Listed below are the mean nearest-neighbour distance and minimum direct gap of 10 crystals that contain hafnium, as obtained from calculations at the PBE level with CP2K 2026.2.

```json
[
  {"crystal": "ZrHf3Se8 (P-4m2)", "mean nearest-neighbour distance (Å)": 2.68, "minimum direct gap (eV)": 0.210},
  {"crystal": "HfSi5Ge6 (C2)", "mean nearest-neighbour distance (Å)": 2.45, "minimum direct gap (eV)": 0.586},
  {"crystal": "HfS2 (P4_2/nmc)", "mean nearest-neighbour distance (Å)": 2.52, "minimum direct gap (eV)": 0.863},
  {"crystal": "HfGe2SnO8 (P2/m)", "mean nearest-neighbour distance (Å)": 1.96, "minimum direct gap (eV)": 0.962},
  {"crystal": "Hf2InAgO6 (I-42m)", "mean nearest-neighbour distance (Å)": 2.15, "minimum direct gap (eV)": 1.066},
  {"crystal": "SrHfMoO6 (F-43m)", "mean nearest-neighbour distance (Å)": 2.04, "minimum direct gap (eV)": 1.260},
  {"crystal": "HfGeSn2N4 (Cm)", "mean nearest-neighbour distance (Å)": 2.01, "minimum direct gap (eV)": 1.734},
  {"crystal": "HfTiPb2O6 (Fm-3m)", "mean nearest-neighbour distance (Å)": 2.17, "minimum direct gap (eV)": 2.492},
  {"crystal": "HfZn2SiO6 (R3)", "mean nearest-neighbour distance (Å)": 1.89, "minimum direct gap (eV)": 3.428},
  {"crystal": "HfSiGeO6 (P2)", "mean nearest-neighbour distance (Å)": 1.71, "minimum direct gap (eV)": 4.491}
]
```

Among the crystals in the table, HfSiGeO6 has the largest minimum direct gap, at 4.491 eV, and ZrHf3Se8 has the smallest minimum direct gap, at 0.210 eV. The data suggest an inverse tendency: where the mean nearest-neighbour distance is larger, the minimum direct gap is usually smaller.

HfTiPb2O6 and HfGe2SnO8 go against this tendency. HfTiPb2O6 has the larger mean nearest-neighbour distance of the two (2.17 Å against 1.96 Å). Yet its minimum direct gap is larger: 2.492 eV against 0.962 eV. The 3 crystals that contain silicon have a mean minimum direct gap of 2.835 eV, compared with 1.227 eV for the remaining ones. Calculations of this type leave open whether all of these crystals can be made. Several of them exist only on paper.